Here are 14 crystals of space group Pmm2 that contain germanium with their density of states near the Fermi level and formation energy, calculated with PBE using VASP.

| crystal | DOS within 0.2 eV of the Fermi level (states/eV per atom) | formation energy (eV/atom) |
|---|---|---|
| TiWGe2 | 0.430 | -0.1242 |
| Nb3V3GeSn | 1.346 | -0.1518 |
| KLaAl2Ge2 | 0.431 | -0.3259 |
| TiTaSiGe | 0.490 | -0.3197 |
| ZrGeSnC | 0.506 | 0.2967 |
| Ti2Ta2Si3Ge | 0.454 | -0.3667 |
| Si2GeC | 0.129 | 0.3745 |
| TiTaGe2 | 0.470 | -0.2907 |
| BaLaAl2Ge2 | 0.414 | -0.5482 |
| NbGeSnC | 0.604 | 0.5080 |
| CoNiSiGe | 0.534 | -0.2866 |
| ZrAl2Ge | 0.393 | -0.2668 |
| HfGeSnC | 0.526 | 0.3359 |
| CoPtSiGe | 0.585 | -0.2951 |

Nb3V3GeSn has the highest density of states near the Fermi level in the table, at 1.346 states/eV per atom, and Si2GeC the lowest, at 0.129 states/eV per atom. No clear link shows up between the formation energy and the density of states near the Fermi level in this set. A mean density of states near the Fermi level of 0.746 states/eV per atom holds for the 4 crystals that contain tin, compared with 0.433 states/eV per atom for the others.